The table lists the bulk modulus and shear modulus of 15 crystals that contain nitrogen, which we calculate with GFN1-xTB in tblite.

\begin{tabular}{lrrr}
\hline
crystal & structure & bulk modulus (GPa) & shear modulus (GPa) \\
\hline
B2AsN & P3m1 & 231.1 & 122 \\
Ga3BiN4 & Pm & 92.7 & 28 \\
HfTi3C3N & R3m & 230.8 & 126 \\
GaB4N5 & R3m & 291.4 & 217 \\
HfSi5N8 & F-43m & 207.4 & 108 \\
Al4Ga4P7N & Cm & 70.1 & 38 \\
ScGa4InN6 & Cm & 98.7 & 36 \\
Ti7MoN8 & P2/m & 193.1 & 70 \\
V4CN3 & Pm-3m & 183.4 & 87 \\
ZrTi5N6 & C2/m & 231.2 & 112 \\
Ti5C2N3 & C2/m & 249.1 & 122 \\
Ti3CN2 & C2/c & 246.4 & 118 \\
B4As2PN & R3m & 186.5 & 101 \\
ScGa3N4 & Pm-3m & 90.4 & 92 \\
B4PN3 & Amm2 & 287.5 & 232 \\
\hline
\end{tabular}

Of all entries, B4PN3 has the highest shear modulus, at 232 GPa, and Ga3BiN4 has the lowest, at 28 GPa. A higher bulk modulus tends to go with a higher shear modulus in this set. One exception involves Ti3CN2 and HfTi3C3N. The bulk modulus of Ti3CN2 is higher (246.4 GPa against 230.8 GPa), but its shear modulus is lower (118 GPa against 126 GPa).